Poisson's ratio, band gap and Young's modulus calculated for crystals that contain cadmium

The following table gives Poisson's ratio, band gap and Young's modulus for 9 crystals that contain cadmium. The values were obtained with PBE, as implemented in CP2K. Only the chemical formula is needed for the mean atomic mass, so it is not a result of the calculations. Compared with measurement, PBE usually gives band gaps that are too small.

\begin{tabular}{lrrrr}
\hline
crystal & mean atomic mass (u) & Poisson's ratio & band gap (eV) & Young's modulus (GPa) \\
\hline
CdGeAs2 (I-42d) & 83.7 & 0.2829 & 0.00 & 68.97 \\
CdZnS2 (R3m) & 60.5 & 0.3309 & 1.22 & 60.22 \\
CdZnS2 (P3m1) & 60.5 & 0.3328 & 1.24 & 58.99 \\
MnCd (CsCl type) & 83.7 & 0.3621 & 0.00 & 53.75 \\
ZnCd2S3 (P3m1) & 64.4 & 0.3424 & 1.13 & 53.42 \\
CdS (zinc blende) & 72.2 & 0.3549 & 1.02 & 46.86 \\
Cd4Te3S (P-43m) & 108.1 & 0.3394 & 0.46 & 38.61 \\
Cd4TeSeS2 (P3m1) & 90.0 & 0.3551 & 0.00 & 38.43 \\
HgCdSe2 (R3m) & 117.7 & 0.3558 & 0.00 & 38.17 \\
\hline
\end{tabular}

In this set, HgCdSe2 has the lowest Young's modulus, 38.17 GPa, and CdGeAs2 the highest, 68.97 GPa. In general, the mean atomic mass is lower where the Young's modulus is higher.

CdGeAs2 does not follow this tendency: its Young's modulus is higher than that of ZnCd2S3 (68.97 GPa compared with 53.42 GPa), yet its mean atomic mass is higher (83.7 u compared with 64.4 u). The Young's modulus hardly distinguishes Cd4TeSeS2 from HgCdSe2, at 38.43 GPa and 38.17 GPa. The mean atomic mass, at 90.0 u and 117.7 u, does. Of the crystals in the table, 3 contain zinc. Their mean Young's modulus is 57.54 GPa, while the others average 47.47 GPa.